**Data set of minimum direct gap and effective electron mass for crystals of three elements**

This data set lists the minimum direct gap and effective electron mass of 13 crystals of three elements, all calculated with WC in GPAW 26.7.0. All crystal structures in this set come from an earlier relaxation with PBEsol.

```
crystal    structure  minimum direct gap (eV)  electron mass (mₑ)
Si2SnO6         C222                     3.33                1.21
ScAlO3      P6_3/mmc                     3.25                0.74
Li3PO4         I-42m                     6.54                0.62
Si3GeO8           C2                     4.85                0.61
NbTlF8          Amm2                     2.25                0.48
ZrGeO4        Pmn2_1                     1.93                0.39
Si3GeC4         P3m1                     3.22                0.35
CdP2O6          C2/m                     3.24                0.35
Mg2SeS        P4/mmm                     2.26                0.31
Cd3Cu2P10        R3m                     1.04                0.22
Zn2SO             Cm                     1.18                0.16
Zn2HgS3         P3m1                     0.62                0.10
Cd2HgS3         P3m1                     0.31                0.04
```

Crystals with a larger effective electron mass mostly have a larger minimum direct gap as well, though not in every case. NbTlF8 and CdP2O6 go against this tendency. The effective electron mass of NbTlF8 (0.48 mₑ) is larger than that of CdP2O6 (0.35 mₑ), yet its minimum direct gap (2.25 eV) is smaller than the minimum direct gap of CdP2O6 (3.24 eV).

Another case is Si2SnO6, whose effective electron mass of 1.21 mₑ is larger than the 0.62 mₑ of Li3PO4, while its minimum direct gap, 3.33 eV, is smaller than the 6.54 eV of Li3PO4. Of all crystals in the table, Li3PO4 has the largest minimum direct gap (6.54 eV) and Cd2HgS3 the smallest (0.31 eV). Among the crystals, 4 contain sulfur. Their mean minimum direct gap is 1.09 eV, compared with 3.29 eV for the others.